## Crystals that contain zinc: minimum direct gaps

The minimum direct gaps given here for 8 crystals that contain zinc are computed values. They come from G0W0@HSE06 calculations carried out with VASP 6.6.1. Structural relaxation was done separately, using r2SCAN. The mean atomic mass in the table comes from the formula alone. No calculation was needed for it.

```
crystal        structure  minimum direct gap (eV)  mean atomic mass (u)
MgZnO2               R3m                      4.0                    30
ZnO2                Pa-3                      5.7                    32
MgZn2O3             P3m1                      3.7                    34
MgZnS2               R3m                      4.3                    38
MgZn2SeS2           P3m1                      3.5                    50
MgZnSe2              R3m                      3.4                    62
ZnSe         zinc blende                      2.9                    72
Zn3CdTe2Se2         P3m1                      1.2                    90
```

The minimum direct gap of ZnO2 is the largest in this set, at 5.7 eV. At the other end, Zn3CdTe2Se2 has a minimum direct gap of 1.2 eV. The mean atomic mass generally decreases with increasing minimum direct gap. This holds for most, though not necessarily all, of the crystals. ZnO2 and MgZnO2 run against this trend. ZnO2 has the larger minimum direct gap (5.7 eV against 4.0 eV). Yet its mean atomic mass is higher, at 32 u against 30 u. Of the crystals listed, 4 contain selenium. These have a mean minimum direct gap of 2.8 eV, compared with 4.4 eV for the remainder.